Calculations with r2SCAN+rVV10 in VASP 6.6.1 provided the effective electron mass, effective hole mass and volume per atom of 16 crystals that contain lead, which are presented in the following table. The mean atomic mass is determined by the formula of each crystal and is therefore independent of the calculations.

| crystal | structure | electron mass (mₑ) | hole mass (mₑ) | volume per atom (Å³) | mean atomic mass (u) |
|---|---|---|---|---|---|
| PbBi2Te4 | R-3m | 0.1 | 0.191 | 34.937 | 162.2 |
| Pb4TeSe3 | P4mm | 0.2 | 0.147 | 30.303 | 149.2 |
| Pb2SeS | P4mm | 0.2 | 0.133 | 27.756 | 131.4 |
| CdPbSeS | R3m | 0.2 | 0.539 | 24.427 | 107.7 |
| PbS | Cmcm | 0.2 | 0.226 | 25.877 | 119.6 |
| GePbO2 | P4mm | 0.3 | 1.083 | 15.780 | 78.0 |
| ZnPb3Se2S2 | Cm | 0.3 | 0.625 | 30.683 | 113.6 |
| CdPbTeSe | P3m1 | 0.4 | 0.523 | 37.210 | 131.5 |
| MgPbTeSe | P3m1 | 0.4 | 0.483 | 36.236 | 109.5 |
| MgPbO2 | P4mm | 0.4 | 1.234 | 17.172 | 65.9 |
| MgPbO2 | P4/nmm | 0.4 | 1.016 | 17.692 | 65.9 |
| HgPbSe2 | Cm | 0.5 | 0.488 | 29.149 | 141.4 |
| MgPbS2 | R3m | 0.5 | 0.734 | 27.753 | 73.9 |
| PbHCl2 | P2_1/c | 0.7 | 1.233 | 25.598 | 69.8 |
| SnPb2O4 | P1 | 0.8 | 1.370 | 17.617 | 85.3 |
| HfTiPb2O6 | Fm-3m | 0.8 | 0.463 | 12.868 | 73.7 |

An inverse relation between mean atomic mass and effective hole mass is apparent. Crystals whose mean atomic mass is higher generally have a smaller effective hole mass, though not in every case. One departure from the trend concerns ZnPb3Se2S2 and HfTiPb2O6. With 113.6 u against 73.7 u, ZnPb3Se2S2 has the higher mean atomic mass, but its effective hole mass (0.625 mₑ) is larger than that of HfTiPb2O6 (0.463 mₑ). The 5 crystals that contain oxygen have a mean effective hole mass of 1.033 mₑ, compared with 0.484 mₑ for the remaining ones. Among the crystals in the table, SnPb2O4 has the largest effective hole mass, at 1.370 mₑ, and Pb2SeS has the smallest effective hole mass, at 0.133 mₑ.